## Computed mean nearest-neighbour distance and density of states near the Fermi level of crystals of four elements

This table covers 11 crystals of four elements. The mean nearest-neighbour distance and density of states near the Fermi level shown for each were calculated with PBEsol, with VASP as the code.

```
crystal            mean nearest-neighbour distance (Å)  DOS within 0.2 eV of the Fermi level (states/eV per atom)
Sc2CoSiP4 (P-6m2)                                2.335                                                        0.8
MnCoMo2Ge2 (P3m1)                                2.501                                                        0.6
AgAuPd2Ge2 (P3m1)                                2.608                                                        0.4
PdPtRuSi3 (P4mm)                                 2.574                                                        0.4
TaNbMoP3 (Amm2)                                  2.486                                                        0.3
SnGeSiC (Cm)                                     2.092                                                        0.3
LiInCuAu (F-43m)                                 2.701                                                        0.3
ScNbSiGe (Pmc2_1)                                2.565                                                        0.3
Si3Ge2PbC2 (Amm2)                                2.087                                                        0.2
AlAgTeS (R3m)                                    2.638                                                        0.2
GaIn3SbN3 (Pm)                                   2.154                                                        0.2
```

For this set of crystals, knowing the mean nearest-neighbour distance tells us little about the density of states near the Fermi level. For the mean nearest-neighbour distance, the range runs from 2.087 Å for Si3Ge2PbC2 up to 2.701 Å for LiInCuAu.